For each of 8 single layers, we calculated the minimum direct gap, electron affinity and ionisation energy with HSE06, using the unnamed plane-wave code. The atomic positions and cell shapes had already been relaxed with r2SCAN+rVV10, not with the method used for these calculations.

| crystal | minimum direct gap (eV) | electron affinity (eV) | ionisation energy (eV) |
|---|---|---|---|
| ZnMoO4 | 4.66 | 4.28 | 8.791 |
| PdN2O6 | 3.65 | 4.67 | 8.320 |
| ScInTe3 | 1.44 | 4.38 | 5.646 |
| Ag2WSe4 | 2.06 | 3.71 | 5.586 |
| PbO | 3.41 | 1.86 | 5.201 |
| Sn3Se3S | 1.22 | 4.37 | 5.161 |
| WMoTe4 | 1.49 | 3.62 | 5.105 |
| SnTe | 1.11 | 3.20 | 4.299 |

The largest minimum direct gap in the table, 4.66 eV, is found for ZnMoO4. At the other end, SnTe has the smallest minimum direct gap, 1.11 eV. In this set, a larger minimum direct gap generally comes with a higher ionisation energy, although the relation is not strict. The rule does not hold for every pair. Although PbO has the larger minimum direct gap (3.41 eV, compared with 1.44 eV for ScInTe3), its ionisation energy of 5.201 eV is lower than the 5.646 eV of ScInTe3.